Calculations with vdW-DF-cx in Quantum ESPRESSO 7.5 gave densities of states near the Fermi level for 6 crystals of space group P-6m2. The table collects the results. Relaxation of the structures was done separately, with rev-vdW-DF2. The column of mean atomic mass needs no calculation. The formula fixes it.

```
crystal  mean atomic mass (u)  DOS within 0.2 eV of the Fermi level (states/eV per atom)
ReWTe4                 146.74                                                      0.599
ScInBiI                123.91                                                      0.615
ReMoTe4                132.09                                                      0.647
ScInAsI                 90.40                                                      0.378
Al2PI                   52.96                                                      0.368
Al2PCl                  30.10                                                      0.285
```

- The density of states near the Fermi level is highest for ReMoTe4 (0.647 states/eV per atom). It is lowest for Al2PCl (0.285 states/eV per atom).
- In most pairs of crystals, the one with the higher density of states near the Fermi level also has the higher mean atomic mass.
- Compare ScInBiI with ReWTe4. The density of states near the Fermi level of ScInBiI is higher: 0.615 states/eV per atom against 0.599 states/eV per atom. The mean atomic mass of ScInBiI is lower: 123.91 u against 146.74 u.